### Nitrogen vacancies compared by defect formation energy and maximum shift of a host atom

Below are 10 nitrogen vacancies with their defect formation energy and maximum shift of a host atom, as calculated using VASP 6.6.1 with r2SCAN.

```
crystal    crystal structure                                               defect  defect formation energy (eV)  max. shift of a host atom (Å)
Hf5CN4                  R-3m            N vacancy (site 1 of 2), cell of 29 atoms                          3.74                          0.073
Ta6CN2                  P312            N vacancy (site 1 of 2), cell of 26 atoms                          3.99                          0.029
Ti5CN4                  C2/m            N vacancy (site 1 of 2), cell of 29 atoms                          3.07                          0.104
Al3PN2                  P3m1            N vacancy (site 1 of 4), cell of 35 atoms                          6.11                          0.186
ScAl2InN4               P3m1  N vacancy (next to 3 Al and 1 In), cell of 31 atoms                          4.76                          0.336
MgRuN2                   R3m  N vacancy (next to 1 Mg and 3 Ru), cell of 27 atoms                          0.68                          0.493
Y3AlN4                 P-43m                          N vacancy, cell of 31 atoms                          3.31                          0.242
TiMoN                   P3m1                          N vacancy, cell of 26 atoms                          3.11                          0.081
InN                 wurtzite                          N vacancy, cell of 35 atoms                          1.63                          0.049
Ti4CN3                  Cmmm            N vacancy (site 1 of 2), cell of 31 atoms                          3.15                          0.114
```

At the top of the maximum shift of a host atom range sits the N vacancy in MgRuN2 with 0.493 Å. At the bottom is the N vacancy in Ta6CN2 with 0.029 Å. There is no evident trend linking defect formation energy to maximum shift of a host atom in the data below.

The defects are neutral, and their energies are for atoms exchanged with the pure elements.